**Computed densities of states near the Fermi level of crystals that contain lithium**

We calculated densities of states near the Fermi level for 20 crystals that contain lithium. The method was LDA. The program was SIESTA 5.4.2. The results are listed below. Before these calculations, all structures had been relaxed with PBE. Unlike the other columns, the mean atomic mass needs no calculation. It is fixed by the formula.

<table>
<tr><th>crystal</th><th>structure</th><th>DOS within 0.2 eV of the Fermi level (states/eV per atom)</th><th>mean atomic mass (u)</th></tr>
<tr><td>NaLiHg2Te2</td><td>P-3m1</td><td>0.419</td><td>114</td></tr>
<tr><td>Li4CuAgBi2</td><td>R3m</td><td>0.057</td><td>77</td></tr>
<tr><td>LiSc2Pt</td><td>Heusler</td><td>0.729</td><td>73</td></tr>
<tr><td>LiZrNbCu</td><td>Pmm2</td><td>0.824</td><td>64</td></tr>
<tr><td>LiSn</td><td>P2/m</td><td>0.287</td><td>63</td></tr>
<tr><td>Li4InAgSn2</td><td>R-3m</td><td>0.329</td><td>61</td></tr>
<tr><td>Li2IrOsO6</td><td>R-3</td><td>0.427</td><td>49</td></tr>
<tr><td>Li2IrWO6</td><td>R-3</td><td>0.551</td><td>49</td></tr>
<tr><td>Li2TaOsO6</td><td>R3</td><td>0.527</td><td>48</td></tr>
<tr><td>Li3Zn3Cu2</td><td>P4mm</td><td>0.305</td><td>43</td></tr>
<tr><td>Li3Mn2Zn3</td><td>P4mm</td><td>0.745</td><td>41</td></tr>
<tr><td>Li3Zn3Cr2</td><td>P4mm</td><td>0.544</td><td>40</td></tr>
<tr><td>Li2IrMoO6</td><td>R-3</td><td>0.573</td><td>40</td></tr>
<tr><td>Li3Ti2Zn3</td><td>P4mm</td><td>0.844</td><td>39</td></tr>
<tr><td>Li4Cd2CS2</td><td>P4/mmm</td><td>0.287</td><td>37</td></tr>
<tr><td>LiTiPbH6</td><td>F-43m</td><td>0.442</td><td>30</td></tr>
<tr><td>BaLiTiH6</td><td>F-43m</td><td>0.701</td><td>22</td></tr>
<tr><td>LiMg2</td><td>R32</td><td>0.446</td><td>19</td></tr>
<tr><td>LiTiC2O6</td><td>R32</td><td>0.329</td><td>17</td></tr>
<tr><td>Li3Al2</td><td>R-3m</td><td>0.197</td><td>15</td></tr>
</table>

Knowing the density of states near the Fermi level of a crystal here says little about its mean atomic mass.

Whether all of these crystals can be made is not shown by these calculations. Some have never been made.